### Crystals that contain palladium compared by Young's modulus, maximum zone-centre phonon frequency without LO shift and formation energy

The table lists the Young's modulus, maximum zone-centre phonon frequency without LO shift and formation energy of 17 crystals that contain palladium, calculated with SevenNet-0 in SevenNet.

```
crystal,Young's modulus (GPa),"max. phonon at Γ, no LO shift (cm⁻¹)",formation energy (eV/atom)
MgPd2Pt5 (I4/mmm),121.0,229,-0.299
NiPd2Sn (Pmmn),74.1,194,-0.382
PdPtTe2 (P-3m1),24.5,105,-0.345
Ni3PdSi2 (P-3m1),98.7,372,-0.551
CuPdSn2 (Pnnm),59.1,208,-0.300
PdRuGe2 (P2_1),49.5,245,-0.392
Pd2SiGe (Pmc2_1),63.6,304,-0.506
ZnPdO2 (Pmna),78.5,547,-0.863
Pd6Si2Ge (P-6),71.6,312,-0.642
Pd4PtRuSi3 (Pm),64.6,341,-0.612
KInPd (half-Heusler),28.9,147,-0.089
Co3PdSi8 (Cmmm),32.0,375,-0.425
PdIrSiGe (Pm),84.0,350,-0.554
NiPdRu2Si4 (Pm),145.3,360,-0.603
Pd2SiGe (Pmn2_1),70.5,318,-0.519
PdPt2RuGe4 (Pm),73.2,205,-0.470
Fe2PdPt (C2/m),149.0,234,-0.118
```

Of all the entries, ZnPdO2 has the highest maximum zone-centre phonon frequency without LO shift, at 547 cm⁻¹. The lowest is that of PdPtTe2, at 105 cm⁻¹. Crystals with a higher maximum zone-centre phonon frequency without LO shift mostly have a lower formation energy. The tendency does not hold for Co3PdSi8 and Pd6Si2Ge. Although Co3PdSi8 has the higher maximum zone-centre phonon frequency without LO shift of the two (375 cm⁻¹, 312 cm⁻¹), its formation energy of -0.425 eV/atom is higher than the -0.642 eV/atom of Pd6Si2Ge. Fe2PdPt and NiPd2Sn are a further exception. Fe2PdPt has the higher maximum zone-centre phonon frequency without LO shift (234 cm⁻¹ against 194 cm⁻¹), yet its formation energy of -0.118 eV/atom is higher than that of NiPd2Sn, which is -0.382 eV/atom. For the 8 crystals that contain silicon, the mean maximum zone-centre phonon frequency without LO shift is 342 cm⁻¹. The remaining crystals give 235 cm⁻¹.